For 7 silicon vacancies we calculated the maximum atomic spin moment and maximum gap near the Fermi level with LDA, using GPAW 26.7.0, and the results are collected in the table below. We took structures that had already been relaxed with PBE.

```
crystal    crystal structure                                      defect  max. spin moment of an atom (μB)  max. gap near the Fermi level (eV)
Ge2SiN4                I-42d                Si vacancy, cell of 27 atoms                              0.25                                1.68
Al2SiO5                  P-1  Si vacancy (site 2 of 2), cell of 31 atoms                              0.55                                4.52
Si3N4                  I-43d                Si vacancy, cell of 27 atoms                              0.23                                3.35
Si5GeN8                  I-4  Si vacancy (site 2 of 2), cell of 27 atoms                              0.25                                2.96
Si3Ge3N8                  C2  Si vacancy (site 1 of 2), cell of 27 atoms                              0.26                                2.12
ZrHfSi2O8              I-4m2  Si vacancy (site 2 of 2), cell of 35 atoms                              0.50                                3.73
SiO2                  P3_121                Si vacancy, cell of 26 atoms                              0.59                                4.01
```

The largest maximum atomic spin moment in the table belongs to the Si vacancy in SiO2, at 0.59 μB, while the Si vacancy in Si3N4 has the smallest, at 0.23 μB. As a rule, though not in every case, the crystals with a larger maximum gap near the Fermi level are also those with a larger maximum atomic spin moment. The Si vacancy in Si3N4 and the Si vacancy in Si3Ge3N8 go against this tendency: with a maximum gap near the Fermi level of 3.35 eV, the Si vacancy in Si3N4 exceeds the Si vacancy in Si3Ge3N8 (2.12 eV) in this respect, yet its maximum atomic spin moment, 0.23 μB, is smaller than that of the Si vacancy in Si3Ge3N8, 0.26 μB. The mean maximum atomic spin moment is 0.55 μB among the 3 crystals that contain oxygen and 0.25 μB among those that do not.